The following values of density of states near the Fermi level and change in volume per atom for 10 point defects in crystals that contain iridium are calculated, not measured. The calculations used r2SCAN as implemented in GPAW.

```
crystal  crystal structure                      defect  DOS within 0.4 eV of the Fermi level (states/eV per atom)  change in volume (%)
TaIrSi                Pnma                      25% Ga                                                       0.37                 1.500
PdIrSi2               Pmm2                    16.7% Ga                                                       0.29                 0.812
Ir3W              P6_3/mmc                      25% Ta                                                       0.50                 0.614
IrGe4               P3_121  Pt-doped, cell of 30 atoms                                                       0.20                 0.405
Al3Ir             P6_3/mmc                    16.7% Ga                                                       0.21                 0.310
IrMo3                Pm-3n                      25% Pt                                                       1.05                 0.294
Ta2NbIr            Heusler                    12.5% Pd                                                       0.53                 0.228
Cr3Ir                Pm-3n                      25% Ru                                                       1.29                -0.276
IrRu3                P-3m1                      25% Fe                                                       0.87                -0.708
TaCo2Ir             P4/mmm                      25% Ti                                                       0.74                -1.111
```

The density of states near the Fermi level and the change in volume per atom tend to move in opposite directions across the table. TaIrSi with 25% Ga does not follow this pattern: its change in volume per atom is larger than that of Pt-doped IrGe4 (1.500 % against 0.405 %), yet its density of states near the Fermi level is higher (0.37 states/eV per atom against 0.20 states/eV per atom). TaIrSi with 25% Ga has the largest change in volume per atom in the table, at 1.500 %, while TaCo2Ir with 25% Ti has the smallest, at -1.111 %.